# Calculated shear modulus and minimum optical phonon frequency of crystals that contain tungsten

This table collects our PBE+D3(BJ) results for the shear modulus and minimum optical phonon frequency of 8 crystals that contain tungsten. We run all calculations in VASP 6.6.1.

```
crystal             shear modulus (GPa)  min. optical phonon at Γ (cm⁻¹)
WS2 (R3m)                         48.87                           295.79
WSeS (R3m)                        47.24                           201.27
WPBr (R3m)                        50.52                           153.38
WTeS (R3m)                        42.67                           152.06
WMoP2Cl2 (P-6m2)                  32.12                            35.59
WSeS (P6_3mc)                     47.86                            28.58
W3MoTe2Se6 (Pmm2)                 42.29                            27.22
WMoTe2Se2 (Pmn2_1)                30.12                            19.88
```

Sorting the rows by minimum optical phonon frequency shows that the shear modulus mostly grows along with it, so a higher minimum optical phonon frequency tends to mean a higher shear modulus. WTeS and WSeS (P6_3mc) go against this tendency. The minimum optical phonon frequency of WTeS is higher (152.06 cm⁻¹ against 28.58 cm⁻¹), yet its shear modulus is lower (42.67 GPa against 47.86 GPa). The 3 crystals that contain molybdenum have a mean shear modulus of 34.84 GPa, the others one of 47.43 GPa. The shear modulus is highest for WPBr, at 50.52 GPa, and lowest for WMoTe2Se2, at 30.12 GPa. Whether all of these crystals can be made lies outside what such calculations show, and some are known only on paper.